The mean nearest-neighbour distance, work function and surface energy of 10 films with (110) faces were computed at the r2SCAN level with VASP. The table below gives the results.

| crystal | crystal structure | film | mean nearest-neighbour distance (Å) | work function (eV) | surface energy (J/m²) |
|---|---|---|---|---|---|
| SrB6(110) | Pm-3m | 11.9 Å | 1.8752 | 4.882 | 3.039 |
| Al2CoNi(110) | P4/mmm | 6.0 Å | 2.4222 | 4.868 | 2.074 |
| AlGaNi2(110) | Heusler | 6.1 Å | 2.4375 | 4.819 | 1.537 |
| WMo(110) | CsCl type | 8.9 Å | 2.6698 | 4.733 | 3.274 |
| Mo(110) | bcc | 6.6 Å | 2.6651 | 4.710 | 3.079 |
| RhSb3(110) | Im-3 | 16.3 Å | 2.5956 | 4.621 | 1.033 |
| NbAlRu2(110) | Heusler | 6.5 Å | 2.5986 | 4.545 | 2.793 |
| PdSn4(110) | Ccce | 8.6 Å | 2.6975 | 4.292 | 0.522 |
| Cs2WCl6(110) | Fm-3m | 3.6 Å | 2.6218 | 4.010 | 0.152 |
| CaCdAu2(110) | Heusler | 9.7 Å | 2.9405 | 3.401 | 0.689 |

In general, the mean nearest-neighbour distance was smaller where the work function was larger. An exception appeared between WMo(110) and NbAlRu2(110). The work function was 4.733 eV for WMo(110) and 4.545 eV for NbAlRu2(110), but the mean nearest-neighbour distance was 2.6698 Å and 2.5986 Å, so the mean nearest-neighbour distance of WMo(110) was larger.